Listed below are the electron affinity, minimum direct gap and ionisation energy of 9 films with (11-20) faces that contain nitrogen. All values were obtained from HSEsol calculations in VASP. The calculations used crystal structures that had been relaxed with PBEsol.

```
crystal,crystal structure,film,electron affinity (eV),minimum direct gap (eV),ionisation energy (eV)
CaScTlN2(11-20),R3m,6.8 Å,2.108,2.10,4.180
YScIn2N4(11-20),R-3m,8.3 Å,3.471,0.87,4.339
LuCuIN(11-20),P3m1,7.4 Å,2.326,2.68,4.706
ScInN2(11-20),P3m1,5.3 Å,3.252,2.10,5.127
MgZnNF(11-20),P-6m2,7.0 Å,2.895,2.67,5.397
AlGaPN(11-20),P3m1,8.7 Å,3.836,1.59,5.429
Al2PN(11-20),P3m1,6.9 Å,3.458,2.36,5.821
AlIn2P2N(11-20),P3m1,7.7 Å,4.235,1.62,5.839
Cd3Hg2Ge5N10(11-20),–,"8 Å, Hg at the surface",5.101,0.92,6.023
```

The highest ionisation energy in the table is found for Cd3Hg2Ge5N10(11-20), with 6.023 eV. The lowest ionisation energy is that of CaScTlN2(11-20), with 4.180 eV. Crystals with a larger electron affinity tend to have a higher ionisation energy, although not without exception. Compared with MgZnNF(11-20), YScIn2N4(11-20) has a larger electron affinity (3.471 eV against 2.895 eV) and nevertheless a lower ionisation energy (4.339 eV against 5.397 eV).